The table lists shear modulus, minimum optical phonon frequency, longitudinal speed of sound and formation energy for 13 crystals of space group Cmmm. All values were calculated with MACE-MPA-0 in MACE.

\begin{tabular}{lrrrr}
\hline
crystal & shear modulus (GPa) & min. optical phonon at Γ (cm⁻¹) & longitudinal speed of sound (km/s) & formation energy (eV/atom) \\
\hline
CaZnO2 & 15.31 & 67 & 5.3 & -2.224 \\
Mn3Zn2Au & 49.37 & 88 & 4.3 & 0.005 \\
NbBiO4 & 57.59 & -175 & 5.8 & -2.116 \\
CoNiCu2 & 67.80 & 94 & 5.3 & 0.129 \\
MnPt5 & 76.76 & 86 & 4.2 & -0.258 \\
Ni2PdPt & 80.38 & 50 & 4.9 & -0.046 \\
FeNi2Pt & 83.01 & 91 & 5.1 & -0.094 \\
NbAl6W & 100.29 & 94 & 6.9 & -0.302 \\
MnFe2Ni9 & 100.97 & 114 & 6.3 & -0.105 \\
Co2NiPd & 105.07 & 60 & 5.9 & 0.085 \\
Hf3NbO8 & 105.54 & -182 & 6.5 & -3.369 \\
HfWSi4 & 119.87 & 109 & 6.1 & -0.299 \\
YAl3N4 & 137.13 & 120 & 9.3 & -1.175 \\
\hline
\end{tabular}

At the top of the longitudinal speed of sound range is YAl3N4, with 9.3 km/s. At the bottom is MnPt5, with 4.2 km/s. The trend is positive. A higher longitudinal speed of sound usually comes with a higher shear modulus.

The trend fails for CaZnO2 and MnPt5. By longitudinal speed of sound, CaZnO2 is ahead: 5.3 km/s against 4.2 km/s. By shear modulus, the result is lower for CaZnO2: 15.31 GPa against 76.76 GPa. A mean longitudinal speed of sound of 4.7 km/s holds for the 3 crystals that contain platinum. The remaining ones average 6.2 km/s.

In the table below, a negative frequency denotes an imaginary one. A structure with an imaginary frequency is not stable in this form.